**Computed values of bulk modulus and formation energy: crystals of space group Im-3m**

The table lists bulk modulus and formation energy for 13 crystals of space group Im-3m, calculated with MACE-MPA-0 in MACE 0.3.16.

\begin{tabular}{lrr}
\hline
crystal & bulk modulus (GPa) & formation energy (eV/atom) \\
\hline
Cs4CaPb3Br12 & 19.9 & -1.6241 \\
Ca3Cd8 & 37.8 & -0.2389 \\
Ti12AlIn3N4 & 127.6 & -0.9394 \\
Ti3AlNi4 & 141.7 & -0.4123 \\
Ba4Hf3NbO12 & 158.1 & -3.3716 \\
Zn3Ni12Ge & 163.7 & -0.1567 \\
Mn3AlCo4 & 184.6 & -0.1973 \\
Ga4Co3Ir & 187.8 & -0.2889 \\
Nb7W & 192.2 & -0.0235 \\
Ta7W & 223.5 & -0.0188 \\
Ga4CoIr3 & 223.9 & -0.3463 \\
Mn3FeRu12 & 255.2 & 0.1056 \\
Ta3Mo5 & 285.3 & -0.1571 \\
\hline
\end{tabular}

Where the bulk modulus is higher, the formation energy is mostly higher as well. The tendency does not hold in every case. Compare Ga4CoIr3 and Zn3Ni12Ge: the former has the higher bulk modulus (223.9 GPa against 163.7 GPa), but its formation energy is lower (-0.3463 eV/atom against -0.1567 eV/atom). Ba4Hf3NbO12 and Ca3Cd8 also depart from the tendency. Ba4Hf3NbO12 has the higher bulk modulus (158.1 GPa vs. 37.8 GPa) but the lower formation energy (-3.3716 eV/atom vs. -0.2389 eV/atom).